We calculated the maximum shift of a host atom, outward shift of the neighbours and defect formation energy for 15 tin vacancies in crystals that contain tin using SevenNet-0 in SevenNet, and the results are gathered in the table.

\begin{tabular}{lrrrrr}
\hline
crystal & crystal structure & defect & max. shift of a host atom (Å) & mean outward shift of neighbours (Å) & defect formation energy (eV) \\
\hline
MgZnSn2O6 & R3 & Sn vacancy (site 1 of 2), cell of 39 atoms & 0.32 & 0.245 & 9.3 \\
PtSn4 & Ccce & Sn vacancy, cell of 29 atoms & 0.29 & 0.203 & 0.5 \\
HfSiSn2O8 & Immm & Sn vacancy, cell of 23 atoms & 0.29 & 0.120 & 10.1 \\
HfSn3O8 & Pmmm & Sn vacancy (site 1 of 3), cell of 23 atoms & 0.10 & 0.076 & 11.6 \\
Si3Sn2C5 & Cm & Sn vacancy (site 1 of 2), cell of 29 atoms & 0.15 & 0.049 & 5.3 \\
TiSn3SeS7 & – & Sn vacancy (next to 5 S and 1 Se), sheet, cell of 35 atoms & 1.12 & 0.003 & 2.9 \\
Nb3Sn & Pm-3n & Sn vacancy, cell of 31 atoms & 0.06 & -0.031 & 3.6 \\
SnBiSbTe4 & – & Sn vacancy, sheet, cell of 27 atoms & 0.32 & -0.048 & 0.7 \\
Si2GeSn3 & P3m1 & Sn vacancy (next to 3 Ge and 1 Sn), cell of 23 atoms & 0.34 & -0.320 & 1.5 \\
SiGe5Sn2 & P3m1 & Sn vacancy (next to 4 Ge), cell of 31 atoms & 0.40 & -0.377 & 1.1 \\
Si2Ge3Sn & P3m1 & Sn vacancy, cell of 23 atoms & 0.46 & -0.404 & 0.9 \\
SiGe7Sn2 & Cm & Sn vacancy (next to 3 Ge and 1 Si), cell of 29 atoms & 0.51 & -0.409 & 1.3 \\
Ge7Sn & P-43m & Sn vacancy, cell of 31 atoms & 0.43 & -0.433 & 1.2 \\
GeSn & P3m1 & Sn vacancy (next to 4 Ge), cell of 31 atoms & 2.36 & -0.749 & 0.9 \\
SiSn & Imm2 & Sn vacancy (site 3 of 3), cell of 29 atoms & 2.59 & -0.809 & 0.3 \\
\hline
\end{tabular}

Of all entries, the Sn vacancy in SiSn has the largest maximum shift of a host atom (2.59 Å) and the Sn vacancy in Nb3Sn has the smallest maximum shift of a host atom (0.06 Å). Looking down the table, you will see that a smaller maximum shift of a host atom mostly comes with a larger outward shift of the neighbours, although not in every case. A case that breaks the pattern is the Sn vacancy in MgZnSn2O6. Its outward shift of the neighbours of 0.245 Å is larger than the −0.031 Å of the Sn vacancy in Nb3Sn, and yet its maximum shift of a host atom, at 0.32 Å, is larger than the 0.06 Å of the Sn vacancy in Nb3Sn. A further case is the Sn vacancy in TiSn3SeS7 compared with the Sn vacancy in SiGe5Sn2: the Sn vacancy in TiSn3SeS7 has a larger outward shift of the neighbours, 0.003 Å against −0.377 Å, but a maximum shift of a host atom that is larger, 1.12 Å against 0.40 Å.

Only neutral defects are considered, and the energies assume atoms are exchanged with the pure elements.